Calculated values of mean nearest-neighbour distance and work function for 19 films that contain boron are collected in the table. All calculations used PBE and were run in GPAW.

| crystal | crystal structure | film | mean nearest-neighbour distance (Å) | work function (eV) |
|---|---|---|---|---|
| LaB12(001) | Fm-3m | 11.4 Å | 1.7914 | 4.768 |
| CeB6(111) | Pm-3m | 4.8 Å | 1.8012 | 3.917 |
| ZnRuB4(110) | Pmm2 | 9.8 Å | 1.8263 | 4.255 |
| LaB5P(110) | P4mm | 8.9 Å | 1.8669 | 3.934 |
| SrB6(110) | Pm-3m | 8.9 Å | 1.8747 | 4.822 |
| YB4(100) | P4/mbm | 14.2 Å | 1.8799 | 3.695 |
| MnCo2B3(100) | – | 8 Å, Mn at the surface | 1.9316 | 3.549 |
| Be2B(110) | antifluorite | 9.7 Å | 1.9419 | 4.785 |
| V2Cr3B5(001) | – | 7 Å, V at the surface | 1.9525 | 4.221 |
| NbMnB2(010) | Amm2 | 6.4 Å | 1.9727 | 4.396 |
| Ni2B(101) | I4/mcm | 6.5 Å | 2.0256 | 4.860 |
| Nb3V2B5(001) | – | 8 Å, V at the surface | 2.0334 | 4.062 |
| NbB(001) | – | 8 Å, Nb at the surface | 2.0650 | 3.441 |
| InBP2(11-20) | P3m1 | 5.5 Å | 2.0962 | 4.934 |
| Pt2B(10-10) | P6_3/mmc | 10.2 Å | 2.1508 | 5.261 |
| Ta7Mo2B6(100) | – | 9 Å, Mo at the surface | 2.1603 | 4.379 |
| ZrTaB2(10-10) | R-3m | 3.9 Å | 2.1812 | 3.841 |
| TaB(001) | rock salt | 18.4 Å | 2.2737 | 4.800 |
| W2B(101) | I4/mcm | 5.4 Å | 2.3016 | 4.282 |

Knowing the work function of a crystal in this set says little about its mean nearest-neighbour distance. With a work function of 4.768 eV, LaB12(001) nearly matches TaB(001) at 4.800 eV, yet the mean nearest-neighbour distance differs markedly, 1.7914 Å against 2.2737 Å.